# Table of surface energy and mean nearest-neighbour distance for films that contain tin

The table lists the surface energy and mean nearest-neighbour distance of 9 films that contain tin. All values were calculated with rigid-ion Morse in LAMMPS.

| crystal | crystal structure | film | surface energy (J/m²) | mean nearest-neighbour distance (Å) |
|---|---|---|---|---|
| Ca2SnO4(010) | Pbam | 4.8 Å | 1.522 | 2.0994 |
| GeSnO4(001) | P2_1/c | 9.9 Å | 2.062 | 1.8389 |
| Ba2SnO4(001) | I4/mmm | 20.2 Å | 0.619 | 2.2598 |
| ZnSnO3(001) | C2/m | 17.6 Å | 1.065 | 1.9593 |
| MgSnO3(0001) | R-3 | 9.5 Å | 0.989 | 2.0037 |
| TiSnO4(010) | Cmmm | 6.7 Å | 1.701 | 1.9258 |
| SnO2(001) | rutile | 8.0 Å | 2.572 | 1.9672 |
| SnSiO4(110) | I4_1/amd | 4.6 Å | 2.096 | 1.7021 |
| CaSnO3(10-11) | R-3 | 13.6 Å | 1.654 | 2.0570 |

The mean nearest-neighbour distance tends to fall as the surface energy rises. When the surface energy is higher, the mean nearest-neighbour distance is mostly smaller. An exception is Ca2SnO4(010). Its surface energy of 1.522 J/m² is higher than the 0.989 J/m² of MgSnO3(0001). Its mean nearest-neighbour distance of 2.0994 Å is larger than the 2.0037 Å of MgSnO3(0001). This is not the only exception. For SnO2(001) and GeSnO4(001), the surface energy is 2.572 J/m² and 2.062 J/m², so SnO2(001) has the higher surface energy. The mean nearest-neighbour distance is 1.9672 Å for SnO2(001) and 1.8389 Å for GeSnO4(001), so the mean nearest-neighbour distance of SnO2(001) is larger. The smallest mean nearest-neighbour distance belongs to SnSiO4(110) (1.7021 Å). The largest belongs to Ba2SnO4(001) (2.2598 Å).